I have now computed shear modulus and maximum zone-centre phonon frequency without LO shift for 8 crystals of space group C2/m with PET-MAD-S 1.6, running UPET, and the results are collected in the following table.

| crystal | shear modulus (GPa) | max. phonon at Γ, no LO shift (cm⁻¹) |
|---|---|---|
| WCS | 119.4 | 922.63 |
| Hf5NbC6 | 173.8 | 674.34 |
| TiTa5C6 | 151.3 | 649.58 |
| Zr4Ta3N7 | 110.1 | 537.09 |
| NbWSi4 | 158.9 | 389.38 |
| Sr2ZrAs4C | 28.5 | 246.38 |
| Pb5SeS4 | 26.2 | 215.32 |
| Ta2WMo2 | 78.6 | 200.15 |

The shear modulus ranges from 26.2 GPa for Pb5SeS4 to 173.8 GPa for Hf5NbC6. Broadly, a crystal with a higher maximum zone-centre phonon frequency without LO shift also has a higher shear modulus in these results. The trend does not hold for WCS and NbWSi4. Although the maximum zone-centre phonon frequency without LO shift of WCS is higher (922.63 cm⁻¹ compared with 389.38 cm⁻¹), its shear modulus of 119.4 GPa is lower than the 158.9 GPa of NbWSi4.